## Calculated elastic constant C12, formation energy and Young's modulus for crystals that contain nitrogen

This table holds the calculated elastic constant C12, formation energy and Young's modulus of 9 crystals that contain nitrogen. The calculations were done in UPET 0.3.1 at the PET-OMat-S level.

```
crystal,structure,C12 (GPa),formation energy (eV/atom),Young's modulus (GPa)
TiMoN2,P312,164.9,-1.009,453.64
Hf3CN2,P-3m1,133.5,-1.586,388.74
HfTi4N5,I4/m,154.9,-1.778,369.92
TaW4N5,P-6m2,202.7,-0.397,358.75
GaIn2N3,I4/mmm,59.6,0.222,242.47
Ga5In3N8,P3m1,88.5,-0.242,201.63
AlGa2BN4,R3m,211.1,-0.675,194.45
VW3N4,P3m1,210.7,-0.339,157.66
Al5As2N3,I-4m2,89.2,-0.730,130.55
```

The highest elastic constant C12 in the table belongs to AlGa2BN4, with 211.1 GPa, and the lowest to GaIn2N3, with 59.6 GPa. The elastic constant C12 does not follow the formation energy in any clear way in this set.